Crystals that contain lithium: mean nearest-neighbour distance, Poisson's ratio and shear modulus

For this part of the report we calculated the mean nearest-neighbour distance, Poisson's ratio and shear modulus of 13 crystals that contain lithium using MACE-MPA-0 in MACE, and the results are collected in the table. Only the mean atomic mass is not a calculated result here. It follows from the formula alone.

| crystal | structure | mean nearest-neighbour distance (Å) | Poisson's ratio | mean atomic mass (u) | shear modulus (GPa) |
|---|---|---|---|---|---|
| LiCd3 | Cu3Au type | 3.079 | 0.315 | 86.04 | 15 |
| Li2AlInTe4 | I-4 | 2.695 | 0.294 | 83.26 | 13 |
| Li2HgSiTeSe3 | P1 | 2.455 | 0.304 | 75.88 | 12 |
| LiGa2Ag | P2/m | 2.777 | 0.345 | 63.56 | 17 |
| LiMg2Ag3 | P-3m1 | 2.827 | 0.333 | 63.19 | 18 |
| RbLiTa2O6 | R3m | 2.034 | 0.413 | 55.03 | 25 |
| Na2LiGa3Se3S3 | P31m | 2.599 | 0.328 | 49.60 | 16 |
| Li2TaNbS6 | R3 | 2.368 | 0.258 | 48.01 | 19 |
| Li12BiSb3 | Pm-3m | 2.842 | 0.169 | 41.10 | 27 |
| Li2ZnSnS4 | I-42m | 2.403 | 0.286 | 40.78 | 20 |
| Li4TaNb2BiO12 | R3 | 1.978 | 0.238 | 39.77 | 63 |
| Li4GeSn3N4O4 | P1 | 1.927 | 0.244 | 36.03 | 41 |
| LiZnP | half-Heusler | 2.492 | 0.240 | 34.43 | 44 |

Looking at the shear modulus, the two ends are Li4TaNb2BiO12 (63 GPa) and Li2HgSiTeSe3 (12 GPa). Most of the time, the crystals whose shear modulus is higher are the ones whose mean atomic mass is lower. One case that goes against this is LiCd3 compared with Li2HgSiTeSe3. With a shear modulus of 15 GPa against 12 GPa, LiCd3 has the higher shear modulus, but its mean atomic mass of 86.04 u is higher than the 75.88 u of Li2HgSiTeSe3. Calculations like these do not tell us whether all of these crystals can actually be made, and some of them exist only on paper.